**Computed maximum shift of a host atom and outward shift of the neighbours of indium vacancies**

The table lists the maximum shift of a host atom and outward shift of the neighbours of 10 indium vacancies, which we calculate with r2SCAN in VASP 6.6.1.

```json
[
  {"crystal": "In5Sb3As2", "crystal structure": "R3m", "defect": "In vacancy (site 5 of 5), cell of 29 atoms", "max. shift of a host atom (Å)": 2.4, "mean outward shift of neighbours (Å)": -0.7},
  {"crystal": "AlInSbAs", "crystal structure": "P3m1", "defect": "In vacancy (next to 4 Sb), cell of 35 atoms", "max. shift of a host atom (Å)": 0.6, "mean outward shift of neighbours (Å)": -0.5},
  {"crystal": "LiIn2Pt", "crystal structure": "Heusler", "defect": "In vacancy, cell of 31 atoms", "max. shift of a host atom (Å)": 1.1, "mean outward shift of neighbours (Å)": -0.5},
  {"crystal": "InSb", "crystal structure": "zinc blende", "defect": "In vacancy, cell of 31 atoms", "max. shift of a host atom (Å)": 0.4, "mean outward shift of neighbours (Å)": -0.4},
  {"crystal": "AlIn4As5", "crystal structure": "R3m", "defect": "In vacancy (site 2 of 4), cell of 29 atoms", "max. shift of a host atom (Å)": 0.3, "mean outward shift of neighbours (Å)": -0.3},
  {"crystal": "Al2GaIn2P5", "crystal structure": "R3m", "defect": "In vacancy (site 2 of 2), cell of 29 atoms", "max. shift of a host atom (Å)": 0.3, "mean outward shift of neighbours (Å)": -0.2},
  {"crystal": "In", "crystal structure": "R-3m", "defect": "In vacancy, cell of 26 atoms", "max. shift of a host atom (Å)": 0.4, "mean outward shift of neighbours (Å)": -0.2},
  {"crystal": "AlIn4As3P2", "crystal structure": "R3m", "defect": "In vacancy (site 1 of 4), cell of 29 atoms", "max. shift of a host atom (Å)": 0.4, "mean outward shift of neighbours (Å)": -0.1},
  {"crystal": "YIn3", "crystal structure": "Cu3Au type", "defect": "In vacancy, cell of 31 atoms", "max. shift of a host atom (Å)": 0.1, "mean outward shift of neighbours (Å)": 0.0},
  {"crystal": "Sc2InN3", "crystal structure": "I4/mmm", "defect": "In vacancy, cell of 29 atoms", "max. shift of a host atom (Å)": 0.2, "mean outward shift of neighbours (Å)": 0.1}
]
```

The In vacancy in In5Sb3As2 gives the largest maximum shift of a host atom, 2.4 Å. At the other end, the In vacancy in YIn3 gives 0.1 Å. The maximum shift of a host atom and the outward shift of the neighbours tend to run in opposite directions: where the maximum shift of a host atom is larger, the outward shift of the neighbours is usually smaller. A case that does not fit is the comparison of the In vacancy in AlIn4As3P2 (maximum shift of a host atom 0.4 Å, outward shift of the neighbours -0.1 Å) with the In vacancy in AlIn4As5 (maximum shift of a host atom 0.3 Å, outward shift of the neighbours -0.3 Å), where the larger maximum shift of a host atom is accompanied by a larger outward shift of the neighbours.